Computed Fermi velocity and maximum zone-centre phonon frequency without LO shift for a set of crystals with the half-Heusler structure

The table below summarises the Fermi velocity and maximum zone-centre phonon frequency without LO shift of 9 crystals with the half-Heusler structure. All values were obtained from AM05 calculations performed in VASP.

\begin{tabular}{lrr}
\hline
crystal & mean Fermi velocity (×10⁵ m/s) & max. phonon at Γ, no LO shift (cm⁻¹) \\
\hline
LiMgSb & 5.9 & 397.91 \\
MnNiSb & 8.1 & 242.99 \\
MgPtSb & 8.1 & 242.19 \\
FeNiSb & 1.7 & 239.98 \\
TiNiSb & 2.3 & 227.68 \\
MgAuSb & 7.0 & 198.20 \\
MnPtSb & 7.8 & 180.76 \\
MgAgSb & 7.2 & 180.18 \\
PtReSb & 2.6 & 159.91 \\
\hline
\end{tabular}

Across the table, the maximum zone-centre phonon frequency without LO shift spans from 159.91 cm⁻¹ in PtReSb up to 397.91 cm⁻¹ in LiMgSb. For the crystals listed, knowledge of the maximum zone-centre phonon frequency without LO shift gives little indication of the Fermi velocity.